Elastic constant C13, formation energy and Debye temperature of crystals that contain carbon

This table gives elastic constant C13, formation energy and Debye temperature for 16 crystals that contain carbon. The values are not measured. They were calculated with PET-MAD-S 1.6, using UPET.

<table>
<tr><th>crystal</th><th>structure</th><th>C13 (GPa)</th><th>formation energy (eV/atom)</th><th>elastic Debye temperature (K)</th></tr>
<tr><td>HfNbCN</td><td>P3m1</td><td>129</td><td>-1.254</td><td>581.1</td></tr>
<tr><td>Zr2Hf2PC3</td><td>R-3m</td><td>110</td><td>-1.190</td><td>532.9</td></tr>
<tr><td>TaNbCN</td><td>P4/mmm</td><td>83</td><td>-0.896</td><td>481.3</td></tr>
<tr><td>Nb2WCN2</td><td>P3m1</td><td>121</td><td>-0.887</td><td>650.4</td></tr>
<tr><td>Nb2Mo2CN3</td><td>P3m1</td><td>135</td><td>-0.700</td><td>696.8</td></tr>
<tr><td>TiNbSiC</td><td>R3m</td><td>111</td><td>-0.697</td><td>600.1</td></tr>
<tr><td>TaMo2CN2</td><td>P-6m2</td><td>155</td><td>-0.681</td><td>581.0</td></tr>
<tr><td>LuAl3C3</td><td>P6_3/mmc</td><td>60</td><td>-0.509</td><td>703.5</td></tr>
<tr><td>LaAl3C3</td><td>P6_3/mmc</td><td>64</td><td>-0.310</td><td>694.0</td></tr>
<tr><td>NbAlC</td><td>R3m</td><td>130</td><td>-0.301</td><td>555.1</td></tr>
<tr><td>VMoC2</td><td>P4/mmm</td><td>120</td><td>-0.231</td><td>683.3</td></tr>
<tr><td>TaSiC2</td><td>R-3m</td><td>122</td><td>0.147</td><td>569.7</td></tr>
<tr><td>NbAuGeC</td><td>R3m</td><td>121</td><td>0.214</td><td>191.1</td></tr>
<tr><td>Si3C</td><td>P3m1</td><td>75</td><td>0.279</td><td>694.5</td></tr>
<tr><td>Si2GeSnC2</td><td>I-4m2</td><td>94</td><td>0.405</td><td>550.8</td></tr>
<tr><td>VInC2</td><td>R3m</td><td>94</td><td>0.536</td><td>391.1</td></tr>
</table>

In this table, the formation energy and the elastic constant C13 show no clear relation. For the 5 crystals that contain nitrogen, the mean formation energy is -0.884 eV/atom, compared with -0.151 eV/atom for the others. Of all crystals in the table, VInC2 has the highest formation energy and HfNbCN the lowest.